We calculated the density and volume per atom of 14 crystals that contain tantalum with WC. The calculations were run in GPAW. The results are in the table. The mean atomic mass is fixed by the formula. The calculations do not change it.

| crystal | structure | density (g/cm³) | volume per atom (Å³) | mean atomic mass (u) |
|---|---|---|---|---|
| Ta4W5 | P-3m1 | 18.37 | 16.504 | 182.56 |
| Ta2WCN2 | P-6m2 | 15.19 | 10.673 | 97.63 |
| TaC | rock salt | 14.54 | 11.015 | 96.48 |
| TaCo | CsCl type | 14.14 | 14.080 | 119.94 |
| HfTa4NbC6 | P3m1 | 13.17 | 11.213 | 88.94 |
| TaAs | WC type | 12.37 | 17.174 | 127.94 |
| TaMoC2 | P4/mmm | 11.76 | 10.623 | 75.23 |
| HfTaGe2 | P4/mmm | 11.32 | 18.509 | 126.17 |
| TaNbC2 | P4/mmm | 11.23 | 11.013 | 74.47 |
| TiTaC2 | P4/mmm | 9.97 | 10.527 | 63.21 |
| TaNbP2 | Imm2 | 8.94 | 15.600 | 83.95 |
| LuTaO4 | I-4m2 | 8.18 | 14.212 | 69.99 |
| Ta2CrSi6 | C222 | 7.88 | 13.645 | 64.71 |
| TaS4 | P4/mcc | 5.61 | 18.291 | 61.84 |

The density and the mean atomic mass tend to rise together. A crystal with a higher density usually has a higher mean atomic mass too. Ta2WCN2 does not fit the trend when compared with TaAs. It has the higher density of the two (15.19 g/cm³ and 12.37 g/cm³). However, its mean atomic mass is lower (97.63 u and 127.94 u). TaAs has heavier atoms than Ta2WCN2, but it is less dense. The reason is that its atoms take up more room. The volume per atom is 17.174 Å³ for TaAs and 10.673 Å³ for Ta2WCN2. For density, HfTaGe2 and TaNbC2 are almost equal (11.32 g/cm³ and 11.23 g/cm³). For mean atomic mass, they are clearly apart (126.17 u and 74.47 u).